**Crystals that contain gallium, calculated band gaps**

The table below lists the band gaps of 7 crystals that contain gallium, calculated with HSE06 in VASP 6.6.1. Before these calculations, the structures had been relaxed with r2SCAN. No calculation was needed for the mean atomic mass, which is given by the formula.

```
crystal         mean atomic mass (u)  band gap (eV)
BaGaBO4 (Pnma)                    40            5.5
MgAlGaO4 (Cm)                     26            5.1
ScV2GaO8 (P-1)                    29            3.4
Sc2GaInN4 (Cm)                    41            2.6
Ga2InP3 (Imm2)                    58            2.2
Ga5BAs6 (P3m1)                    67            0.7
GaInBi2 (P3m1)                   151            0.0
```

The band gap ranges from 0.0 eV for GaInBi2 to 5.5 eV for BaGaBO4. As a rule, the mean atomic mass tends to be lower where the band gap is larger. Compare BaGaBO4 and MgAlGaO4: BaGaBO4 has a larger band gap, 5.5 eV against 5.1 eV, and still its mean atomic mass of 40 u is higher than the 26 u of MgAlGaO4. Averaged over the 3 crystals that contain oxygen, the band gap is 4.7 eV. For the rest it is 1.4 eV.